# Table of ionisation energy and minimum direct gap for films with (11-20) faces

The ionisation energy and minimum direct gap of 8 films with (11-20) faces are given in the table. All of them were obtained from calculations with PBE+D3 in CP2K.

```
crystal         crystal structure             film  ionisation energy (eV)  minimum direct gap (eV)
LaLuO3(11-20)                P3m1            7.5 Å                    4.06                      3.0
Ge2SnPb(11-20)               P3m1            8.9 Å                    4.51                      0.6
CdPbS2(11-20)                R-3m            8.0 Å                    4.70                      1.5
SiGeSn2(11-20)                R3m  4.3 Å, H-capped                    4.73                      1.9
InSb(11-20)              wurtzite            7.0 Å                    4.85                      1.1
Ga2AsN(11-20)                 R3m            5.5 Å                    4.92                      0.7
HgCdTe2(11-20)               P3m1           11.5 Å                    5.09                      1.0
BaGeF6(11-20)                R-3m            3.7 Å                    8.70                      5.7
```

Knowing the minimum direct gap of a crystal here tells you little about its ionisation energy. Among the 3 crystals that contain germanium, the ionisation energy averages 5.98 eV, while the other crystals average 4.72 eV.